Crystals that contain lithium: calculated effective electron mass and band gap

In a series of VASP 6.6.1 calculations with r2SCAN, the effective electron mass and band gap were determined for 14 crystals that contain lithium, and the table summarizes the outcome. The mean atomic mass listed for each crystal follows from its formula alone and does not come from the calculations.

```
crystal                mean atomic mass (u)  electron mass (mₑ)  band gap (eV)
Li2TiSiO5 (P4/nmm)                    18.87               2.304           3.85
NaLiNb2O6 (R3)                        31.17               1.366           3.73
Li2La2Si3O10 (I4/mmm)                 31.53               1.185           3.24
Li4SeSO8 (P-1)                        19.06               1.044           5.26
Li2WSnO6 (R3)                         41.24               0.868           3.27
Li2Ta2CdO7 (I4/mmm)                   50.02               0.695           2.47
LiAl2AgO4 (P-6m2)                     29.10               0.651           2.49
LiTaTeO6 (Imma)                       45.72               0.640           3.02
Li2GeN2 (I4/mmm)                      22.90               0.456           1.53
LiPN2 (I-42d)                         16.48               0.443           4.38
Li2ZnSnS4 (Pc)                        40.78               0.438           2.77
Li2SeS (P6_3mc)                       31.23               0.421           0.84
K2LiSbI6 (Fm-3m)                      96.83               0.370           1.97
LiScPb2O6 (P-31m)                     56.23               0.341           1.87
```

On the whole, the effective electron mass is larger where the band gap is larger, even if not every pair of crystals follows this pattern. Not all crystals follow the trend, as LiPN2 and Li2La2Si3O10 show. The band gap is larger for LiPN2 (4.38 eV versus 3.24 eV), but the effective electron mass of LiPN2, 0.443 mₑ, is smaller than that of Li2La2Si3O10, 1.185 mₑ. The band gap of Li4SeSO8, 5.26 eV, is the largest in the set, whereas that of Li2SeS, 0.84 eV, is the smallest.